The density and volume per atom shown here for 11 crystals that contain copper are calculated values. VASP was used, with PBEsol as the method. The mean atomic mass column is obtained from the formula alone, not from the calculations.

```
crystal       structure  mean atomic mass (u)  density (g/cm³)  volume per atom (Å³)
Li3Cu        Cu3Au type                 21.09            2.378                14.730
Ti3Al2Cu           P2/m                 43.52            4.798                15.063
Al2NiCu            P2/m                 44.05            5.776                12.664
AlCuSnO4           Imma                 39.03            5.838                11.102
CdCu2SiTe4         Aem2                 97.25            5.893                27.402
Al2CoCu2           Imm2                 48.00            6.475                12.309
AlCuSn             Ima2                 69.75            6.749                17.161
Ti3Cu5Mo2          P3m1                 65.32            7.850                13.818
Zr3CuPd3Si2       P-62m                 79.18            8.195                16.044
Fe3Cu5             P4mm                 60.66            8.892                11.328
Cu4Ag              C2/m                 72.41            9.634                12.480
```

The highest density in the table is found for Cu4Ag (9.634 g/cm³), the lowest for Li3Cu (2.378 g/cm³). In general, the mean atomic mass is higher where the density is higher. This does not hold for every pair. Fe3Cu5 has a higher density than CdCu2SiTe4 (8.892 g/cm³ against 5.893 g/cm³), but a lower mean atomic mass (60.66 u against 97.25 u). The lower density of CdCu2SiTe4 compared with Fe3Cu5 comes from the room its atoms take up: 27.402 Å³ per atom, against 11.328 Å³. Its atoms are heavier, but density is the mean atomic mass over the volume per atom, and here the difference in volume dominates. For AlCuSnO4 and CdCu2SiTe4, almost equal values of density are found, 5.838 g/cm³ and 5.893 g/cm³, while the mean atomic mass differs clearly: 39.03 u against 97.25 u. These results do not indicate which of the crystals can be made. Some of them have so far existed only on paper.